### Point defects in crystals that contain nitrogen: change in volume per atom and distance to the site's neighbours

Below are change in volume per atom and distance to the site's neighbours for 12 point defects in crystals that contain nitrogen. They come from calculations with PBEsol, carried out in the unnamed code.

| crystal | crystal structure | defect | change in volume (%) | mean distance to neighbours (Å) |
|---|---|---|---|---|
| Zr4CN3 | C2/m | 16.7% S | 5.6 | 2.459 |
| InB2N3 | Cmc2_1 | Ge-doped, cell of 48 atoms | 3.1 | 1.854 |
| Mg2SiGeN4 | Pc | Al-doped, cell of 32 atoms | 1.5 | 1.868 |
| Zr3Hf2NbN6 | P3m1 | 16.7% Ta | -1.0 | 2.220 |
| Zr2HfN3 | P-3m1 | 25% Na | 0.2 | 2.333 |
| ZrHfN2 | Pm | B-doped, cell of 24 atoms | 1.6 | 2.282 |
| CaPdBN | P4/nmm | Sr-doped, cell of 64 atoms | 0.6 | 2.661 |
| SiGeSnN4 | Pm | 6.25% C | 1.4 | 1.913 |
| W3Mo2N5 | Cm | 16.7% Ta | 0.6 | 2.172 |
| Ti2GaN | P6_3/mmc | 25% C | 1.4 | 2.078 |
| Ca2AuN | Cmcm | 6.25% Ti | -2.3 | 1.850 |
| Li2PNO2 | Cmc2_1 | 12.5% C | 1.1 | 1.723 |

In this table I see no clear relation between distance to the site's neighbours and change in volume per atom. Zr4CN3 with 16.7% S has the largest change in volume per atom here, at 5.6 %, and Ca2AuN with 6.25% Ti the smallest, at -2.3 %. Al-doped Mg2SiGeN4 and Ca2AuN with 6.25% Ti are almost equal in distance to the site's neighbours, at 1.868 Å and 1.850 Å, but clearly apart in change in volume per atom, at 1.5 % and -2.3 %.